## Crystals that contain oxygen: densities of states near the Fermi level

For 6 crystals that contain oxygen, we collect here the densities of states near the Fermi level as obtained from revPBE calculations carried out in ABINIT. The geometries were taken from an earlier relaxation with PBEsol. The mean atomic mass listed in the table follows from the formula alone and was not computed.

```
crystal,mean atomic mass (u),DOS within 0.2 eV of the Fermi level (states/eV per atom)
MgCuO2 (P-6m2),30.0,0.46
RuPbO3 (cubic perovskite),71.3,0.43
AlHgO2 (R-3m),64.9,0.37
VPbO3 (cubic perovskite),61.2,0.37
SrFeO3 (cubic perovskite),38.3,0.22
AlInO2 (R-3m),43.4,0.11
```

Within this table, the density of states near the Fermi level and the mean atomic mass show no clear relation to each other.